# Table: maximum atomic spin moments for crystals that contain oxygen

For 9 crystals that contain oxygen we calculated the maximum atomic spin moments with r2SCAN in VASP, and the results are in the table below. Before these calculations, all structures were relaxed with PBE+U. Keep in mind that the mean atomic mass is worked out from the formula alone.

```
crystal	mean atomic mass (u)	max. spin moment of an atom (μB)
SrLa2Cr2O7 (I4/mmm)	48.45	2.8
CrCuAgO3 (Pnna)	45.23	2.8
NiI3O9 (P3)	44.88	1.8
Sr2VCu2O5 (Immm)	43.33	1.5
V9Ag3O16 (P-4m2)	37.07	1.9
Mn6CrCdO12 (R-3)	34.30	3.9
Ca3YFeO6 (R-3c)	32.82	4.0
NaScMn2O4 (P4/nmm)	30.23	4.3
Mg2V2MnO8 (C2/c)	25.65	4.4
```

Mg2V2MnO8 comes out with the largest maximum atomic spin moment, at 4.4 μB, while Sr2VCu2O5 has the smallest maximum atomic spin moment, at 1.5 μB. On the whole, the mean atomic mass and the maximum atomic spin moment move in opposite directions: a higher mean atomic mass tends to come with a smaller maximum atomic spin moment. SrLa2Cr2O7 and Sr2VCu2O5 go the other way. Although the mean atomic mass of SrLa2Cr2O7 (48.45 u) is higher than that of Sr2VCu2O5 (43.33 u), the maximum atomic spin moment of SrLa2Cr2O7 (2.8 μB) is larger than that of Sr2VCu2O5 (1.5 μB).